Listed below are 7 films that contain titanium together with their minimum direct gap, ionisation energy and electron affinity. All values were obtained from LDA calculations performed in VASP. All calculations start from structures previously relaxed with PBE.

```
crystal	crystal structure	film	minimum direct gap (eV)	ionisation energy (eV)	electron affinity (eV)
TiO2(010)	Pnma	3.8 Å	3.46	8.131	4.702
Sr2ZrTiO6(100)	I4/m	11.4 Å	2.85	6.401	3.568
HfTiO4(010)	P2_1/c	9.5 Å	2.83	7.889	5.063
LiLaTiO4(100)	P4/nmm	9.4 Å	2.23	5.327	3.167
TiWO5(100)	Pmn2_1	9.5 Å	1.42	6.905	5.872
TiSi3C4(11-20)	P3m1	7.8 Å	0.76	4.963	4.216
Ti3S2O4(001)	–	9 Å, S at the surface	0.64	6.337	5.789
```

TiO2(010) shows the highest ionisation energy in the set, 8.131 eV, while TiSi3C4(11-20) shows the lowest, 4.963 eV. In general, a higher ionisation energy is accompanied by a larger minimum direct gap, with some exceptions.

One case that departs from this is HfTiO4(010), whose ionisation energy of 7.889 eV exceeds the 6.401 eV of Sr2ZrTiO6(100), while its minimum direct gap of 2.83 eV is smaller than the 2.85 eV of Sr2ZrTiO6(100). A similar ionisation energy does not imply a similar minimum direct gap: Sr2ZrTiO6(100) (6.401 eV, 2.85 eV) and Ti3S2O4(001) (6.337 eV, 0.64 eV) are an example.